Computed ionisation energy, minimum direct gap and electron affinity for a set of films with (110) faces that contain nitrogen

Using VASP 6.6.1 at the HSE06 level, we calculated the ionisation energy, minimum direct gap and electron affinity of 15 films with (110) faces that contain nitrogen. The results are tabulated below. The crystal structures were relaxed beforehand with PBE.

```
crystal         crystal structure                     film  ionisation energy (eV)  minimum direct gap (eV)  electron affinity (eV)
In2SbN(110)                     –    9 Å, N at the surface                    5.14                    0.151                     5.0
BaSrMg4N4(110)                  –  11 Å, Sr at the surface                    3.46                    0.485                     3.0
BaCaMg4N4(110)                  –  11 Å, Ca at the surface                    3.84                    0.637                     3.2
YSc2GaN4(110)                   –  10 Å, Ga at the surface                    5.25                    0.933                     4.3
ScInN2(110)                P4/mmm                    6.9 Å                    4.19                    1.238                     3.7
InN(110)              zinc blende                    7.1 Å                    5.91                    1.336                     4.6
YSc2InN4(110)                   –  10 Å, In at the surface                    4.51                    1.371                     3.5
Al2PN(110)                      –    8 Å, N at the surface                    5.49                    1.387                     4.1
YSc2AlN4(110)                   –  10 Å, Al at the surface                    5.17                    1.456                     3.7
ScN(110)                rock salt                   16.0 Å                    3.80                    1.461                     2.8
YScInN3(110)                    –   10 Å, Y at the surface                    4.30                    1.611                     2.7
GaN(110)              zinc blende                    8.0 Å                    6.51                    2.699                     3.9
Al3PN2(110)                Cmc2_1                    5.0 Å                    6.44                    2.969                     3.6
AlN(110)              zinc blende                    6.2 Å                    6.61                    3.886                     2.9
BeSiN2(110)                 I-42d                    5.8 Å                    7.14                    4.405                     2.8
```

- The minimum direct gap and the ionisation energy broadly move together: crystals with a larger minimum direct gap mostly show a higher ionisation energy.
- The tendency does not hold for ScN(110) and YSc2GaN4(110). The minimum direct gap is 1.461 eV for ScN(110) and 0.933 eV for YSc2GaN4(110), while the ionisation energy is 3.80 eV and 5.25 eV respectively, so the ionisation energy of ScN(110) is lower.
- Another such case is YScInN3(110). Its minimum direct gap is larger than that of InN(110) (1.611 eV and 1.336 eV respectively), yet its ionisation energy is lower (4.30 eV as opposed to 5.91 eV).
- The minimum direct gap ranges from 0.151 eV for In2SbN(110) to 4.405 eV for BeSiN2(110).